Below you'll find minimum direct gap and effective electron mass for 11 crystals of three elements. These are calculated values. I used VASP 6.6.1 with optB88-vdW. Before these runs, the structures were relaxed with a different method, r2SCAN. The mean atomic mass isn't a calculated result. It follows from the formula.

```
crystal	structure	mean atomic mass (u)	minimum direct gap (eV)	electron mass (mₑ)
Al3Sb2As	I-4m2	66.56	0.96	0.120
TiSiO4	C2	23.32	3.65	2.476
Cs2SnCl6	Fm-3m	66.36	2.59	0.573
ScInO3	Cm	41.55	2.58	0.338
Ga3In2N5	I-4m2	50.88	0.54	0.074
ZrHfSe4	P2_1/m	97.60	0.75	0.351
CuRhO2	R-3m	49.61	1.09	0.547
K4CdAs2	R-3m	59.81	0.67	0.224
AlPO4	I-4	20.33	5.73	0.565
Ga2InP3	P3m1	57.86	0.84	0.080
Sc2AlN3	Immm	26.49	1.64	0.330
```

The minimum direct gap ranges from 0.54 eV for Ga3In2N5 to 5.73 eV for AlPO4. There is a rough trend. A larger effective electron mass mostly comes with a larger minimum direct gap. Al3Sb2As and ZrHfSe4 are a counterexample. With 0.351 mₑ against 0.120 mₑ, ZrHfSe4 has the larger effective electron mass. But its minimum direct gap is smaller: 0.75 eV, against 0.96 eV for Al3Sb2As. A similar effective electron mass doesn't mean a similar minimum direct gap. Cs2SnCl6 has 0.573 mₑ and AlPO4 has 0.565 mₑ, yet their minimum direct gaps are 2.59 eV and 5.73 eV.